# Data brief: shear modulus and minimum direct gap of crystals that contain nitrogen

This brief covers 12 crystals that contain nitrogen. For each, it gives shear modulus and minimum direct gap. The values come from PBEsol calculations run in VASP.

```
crystal,structure,shear modulus (GPa),minimum direct gap (eV)
Al2GaB3N6,Cm,140.8,4.12
Mg3H3N,Pm-3m,72.7,3.50
Li6NCl3,P-3m1,28.0,2.15
YScIn2N4,C2/m,96.0,1.97
Li4IN,R-3m,23.3,1.91
Y2ScInN4,Cm,104.5,1.29
YScIn2N4,Cm,104.6,1.28
SrTaNO2,P4mm,91.4,0.93
LaAlInN3,P3m1,43.1,0.64
Sc3InN4,Pm-3m,139.8,0.63
Sn3N4,I-43d,39.5,0.29
MgGeN2,R3m,70.0,0.20
```

No clear trend links the shear modulus to the minimum direct gap here.